### Volume per atom and maximum atomic spin moment in crystals that contain silver

Below are volume per atom and maximum atomic spin moment for 15 crystals that contain silver. All values come from PBE+U calculations run in VASP.

```
crystal,volume per atom (Å³),max. spin moment of an atom (μB)
NaNi2AgF7 (C2/c),12.8,1.8
FeAg2F4 (P4_122),15.7,3.8
Mn2FeAg3O6 (P-3m1),13.0,4.3
Co2Ag2Si2O7 (Ama2),13.3,2.7
VMnAg4O6 (C2/c),13.7,3.9
NaCrAg4O4 (Pmmn),15.1,2.9
VAgAu2O4 (C2/c),17.1,0.0
Mn2Ag2F7 (Imma),14.7,4.6
Gd2Al5Ga2Ag (P4mm),20.3,6.9
GaCoAg2F7 (Imma),13.9,2.8
NiAg2O2F (P-3m1),12.2,1.6
Mn3Cr3Ag4O12 (F222),12.1,4.4
V3MnAg2O10 (Pm),13.7,3.8
VFe3Ag4O8 (P1),12.9,4.3
TiVAgO4 (Cmcm),12.2,1.8
```

Maximum atomic spin moment and volume per atom do not appear to be linked in any clear way here. Averaged over the 10 crystals that contain oxygen, the volume per atom is 13.5 Å³. For the remaining crystals it is 15.5 Å³.

Whether every crystal listed here can actually be made is not settled by these calculations. Some of them are known only on paper.